Using GPAW 26.7.0 with PBEsol, we computed the surface energy, mean nearest-neighbour distance, ionisation energy and minimum direct gap of 13 films that contain lead. The results are listed in the table.

| crystal | crystal structure | film | surface energy (J/m²) | mean nearest-neighbour distance (Å) | ionisation energy (eV) | minimum direct gap (eV) |
|---|---|---|---|---|---|---|
| PbTe(110) | rock salt | 18.2 Å | 0.36 | 3.078 | 4.72 | 0.68 |
| PbBr2(100) | rutile | 14.1 Å | 0.14 | 2.895 | 6.53 | 2.76 |
| Pb2TeSe(11-20) | R-3m | 4.4 Å | 0.26 | 2.866 | 4.76 | 1.30 |
| SnPb2Se3(100) | I4/mmm | 8.6 Å | 0.30 | 2.838 | 4.55 | 0.74 |
| Sn2PbSe2S(10-10) | P-3m1 | 14.5 Å | 0.41 | 2.783 | 4.51 | 0.25 |
| PbS(001) | rock salt | 17.7 Å | 0.23 | 2.768 | 4.40 | 0.86 |
| Sn2PbSe3(11-20) | P-3m1 | 4.2 Å | 0.25 | 2.748 | 4.72 | 1.38 |
| CdPbTeSe(11-20) | P3m1 | 6.9 Å | 0.19 | 2.703 | 5.01 | 1.74 |
| SnPbSeS(11-20) | P3m1 | 4.1 Å | 0.23 | 2.679 | 4.89 | 1.62 |
| CdPbSe2(100) | Pmn2_1 | 8.1 Å | 0.29 | 2.647 | 5.21 | 1.31 |
| GePbSeS(100) | Pmn2_1 | 10.2 Å | 0.38 | 2.594 | 4.46 | 0.73 |
| CdPbSeS(11-20) | R3m | 4.1 Å | 0.25 | 2.565 | 5.14 | 2.13 |
| CdPbO2(010) | P2_1/m | 4.0 Å | 0.49 | 2.033 | 5.09 | 2.49 |

The minimum direct gap ranged from 0.25 eV for Sn2PbSe2S(10-10) to 2.76 eV for PbBr2(100). When the crystals were compared, those with a higher ionisation energy mostly also had a larger minimum direct gap. An exception to this was PbTe(110): its ionisation energy (4.72 eV) was higher than that of PbS(001) (4.40 eV), but its minimum direct gap (0.68 eV) was smaller than that of PbS(001) (0.86 eV). A second departure from the tendency appeared for CdPbSe2(100) against CdPbTeSe(11-20). The higher ionisation energy belonged to CdPbSe2(100) (5.21 eV, compared with 5.01 eV for CdPbTeSe(11-20)), but the minimum direct gap we calculated for CdPbSe2(100) (1.31 eV) is smaller than that for CdPbTeSe(11-20) (1.74 eV). For the 4 crystals that contain cadmium, the mean minimum direct gap came to 1.92 eV, compared with 1.15 eV for all the others.